The following values of mean nearest-neighbour distance and surface energy were computed for 10 films with (111) faces that contain cobalt. All calculations were performed with PET-OMat-S in UPET 0.3.1.

```
crystal     crystal structure    film  mean nearest-neighbour distance (Å)  surface energy (J/m²)
CoSi2(111)           fluorite  15.5 Å                               2.3099                   1.28
Co3Mo(111)         Cu3Au type   4.1 Å                               2.3922                   2.28
Co3Ag(111)         Cu3Au type   4.3 Å                               2.4110                   1.36
MnCo3(111)         Cu3Au type   7.9 Å                               2.4239                   2.33
TiCo3(111)         Cu3Au type   4.1 Å                               2.4341                   2.18
Co(111)                   fcc  12.0 Å                               2.4529                   2.06
TaCo3(111)         Cu3Au type   6.2 Å                               2.5354                   2.44
Al3Co(111)         Cu3Au type   6.5 Å                               2.5887                   0.89
CoPd3(111)         Cu3Au type   8.9 Å                               2.6515                   1.41
CoPt3(111)         Cu3Au type  11.1 Å                               2.6915                   1.56
```

No clear relation between the mean nearest-neighbour distance and the surface energy can be seen in this table. With mean nearest-neighbour distance values of 2.4110 Å and 2.4239 Å, Co3Ag(111) and MnCo3(111) are nearly matched, but the surface energy of Co3Ag(111) (1.36 J/m²) differs clearly from that of MnCo3(111) (2.33 J/m²). At one end of the range lies TaCo3(111), whose surface energy of 2.44 J/m² is the highest in the table. At the other end lies Al3Co(111), with 0.89 J/m².